Films with (100) faces: density of states near the Fermi level and mean nearest-neighbour distance

This table gathers the density of states near the Fermi level and mean nearest-neighbour distance of 6 films with (100) faces, all computed at the PBEsol level with GPAW.

\begin{tabular}{lrrrr}
\hline
crystal & crystal structure & film & DOS within 0.2 eV of the Fermi level (states/eV per atom) & mean nearest-neighbour distance (Å) \\
\hline
Sn(100) & I4\_1/amd & 17.5 Å & 0.53 & 2.9874 \\
TiGe2(100) & Fddd & 6.3 Å & 0.86 & 2.5444 \\
W2MoSi6(100) & C2/m & 17.6 Å & 0.24 & 2.5313 \\
Al4CuRu(100) & I422 & 8.9 Å & 0.57 & 2.5062 \\
TiSe(100) & Pnma & 9.6 Å & 0.80 & 2.4918 \\
Nb2C(100) & Pnma & 21.7 Å & 0.50 & 2.1481 \\
\hline
\end{tabular}

The mean nearest-neighbour distance ranges from 2.1481 Å for Nb2C(100) to 2.9874 Å for Sn(100). No consistent connection between mean nearest-neighbour distance and density of states near the Fermi level can be read from these values. Although their mean nearest-neighbour distances are almost equal (2.5444 Å for TiGe2(100), 2.5313 Å for W2MoSi6(100)), the two differ markedly in density of states near the Fermi level, at 0.86 states/eV per atom and 0.24 states/eV per atom.